Worked example: band gap, effective electron mass and effective hole mass of crystals that contain tin

The band gap, effective electron mass and effective hole mass of 6 crystals that contain tin were calculated with PBE. The program was GPAW 26.7.0. The results are in the table. All structures were first relaxed. This was done with LDA. The mean atomic mass needs no calculation of the crystal. The formula is enough.

| crystal | mean atomic mass (u) | band gap (eV) | electron mass (mₑ) | hole mass (mₑ) |
|---|---|---|---|---|
| RbKSn2O3 (R-3m) | 58.57 | 0.909 | 0.240 | 0.170 |
| SiGeSn2O8 (Immm) | 38.84 | 1.849 | 0.250 | 1.350 |
| Zr2GeSnO8 (Immm) | 41.81 | 1.747 | 0.380 | 1.512 |
| Si5SnC6 (P3m1) | 27.60 | 0.743 | 0.452 | 0.623 |
| ZrSnS4 (Imma) | 56.36 | 0.399 | 0.497 | 0.624 |
| Li2MoSnO6 (R-3) | 32.45 | 2.444 | 1.090 | 1.773 |

- Crystals with a larger effective hole mass mostly have a larger band gap as well.
- ZrSnS4 has a larger effective hole mass than RbKSn2O3 (0.624 mₑ against 0.170 mₑ). Yet its band gap is smaller: 0.399 eV against 0.909 eV.
- Of all the crystals, Li2MoSnO6 has the largest effective hole mass. It is 1.773 mₑ. At the other end stands RbKSn2O3, with 0.170 mₑ.